Computed mean nearest-neighbour distance and surface energy for films that contain oxygen

The table collects the calculated mean nearest-neighbour distance and surface energy of 12 films that contain oxygen, obtained with rigid-ion Morse as implemented in LAMMPS 22 Jul 2025.

```
crystal        crystal structure    film  mean nearest-neighbour distance (Å)  surface energy (J/m²)
Mg2ZnO3(010)                Immm   8.6 Å                                2.096                    1.1
ZrO2(110)               I4_1/amd   7.0 Å                                2.042                    2.7
TiGeO4(001)               P2_1/c   7.4 Å                                1.845                    1.9
ZrSiO4(110)                F-43m   8.8 Å                                1.665                    1.5
MgZnO2(010)                 C2/m   4.5 Å                                2.049                    2.0
GeSnO4(010)                 Cmmm  13.1 Å                                1.902                    1.9
ZrGeO4(001)               I4_1/a   5.3 Å                                1.804                    1.4
MgZn3O4(010)                  Cm   6.6 Å                                1.929                    1.3
ScAlO3(11-20)                R3c   7.7 Å                                1.833                    2.1
ZrTiO4(001)                 P2/c   7.7 Å                                1.936                    1.4
TiO2(10-11)               P3_121   3.9 Å                                1.820                    1.1
BaSrO2(110)               P4/mmm   8.2 Å                                2.612                    0.5
```

A clear correlation between surface energy and mean nearest-neighbour distance is not found in the present data. The largest mean nearest-neighbour distance in the table is found for BaSrO2(110) (2.612 Å), and the smallest mean nearest-neighbour distance for ZrSiO4(110) (1.665 Å).